## Computed density of states near the Fermi level and distance to the site's neighbours for point defects in crystals that contain iron

Each of the 14 point defects in crystals that contain iron below appears with its density of states near the Fermi level and distance to the site's neighbours. The values come from calculations with PBEsol in GPAW.

| crystal | crystal structure | defect | DOS within 0.4 eV of the Fermi level (states/eV per atom) | mean distance to neighbours (Å) |
|---|---|---|---|---|
| Zr2V3Fe | R-3m | Mo-doped, cell of 24 atoms | 0.973 | 2.960 |
| Fe5Co2NiPt2 | P4/mmm | 20% Ag | 0.798 | 2.761 |
| Li2Fe2AsP | P4mm | 12.5% Mg | 0.520 | 2.761 |
| AlFe3H | Pm-3m | 25% Cd | 0.678 | 2.644 |
| FeBr2 | – | 14.3% Cu, sheet | 0.853 | 2.590 |
| Fe2Co3Pt3 | P-4m2 | 25% Cu | 1.004 | 2.583 |
| AlFe3 | Fm-3m | 12.5% Sn | 0.957 | 2.540 |
| FeTe2 | Pnnm | 12.5% Co | 0.458 | 2.540 |
| Fe2AsCl | – | 25% Te, sheet | 0.610 | 2.505 |
| MnFe2Ni9 | P4/mmm | 11.1% Co | 0.863 | 2.474 |
| Fe | R-3m | 3.12% Co, +4.5% biaxial strain in the (111) plane | 0.901 | 2.466 |
| FeS | – | 25% Au, sheet | 0.776 | 2.428 |
| YFe2Si2 | I4/mmm | Cu-doped, cell of 25 atoms | 0.791 | 2.343 |
| Fe2PCl | – | 11.1% Si, sheet | 0.736 | 2.296 |

We find no clear connection between the density of states near the Fermi level and the distance to the site's neighbours among these crystals. FeTe2 with 12.5% Co has the lowest density of states near the Fermi level of the set and Fe2Co3Pt3 with 25% Cu the highest, with 0.458 states/eV per atom and 1.004 states/eV per atom.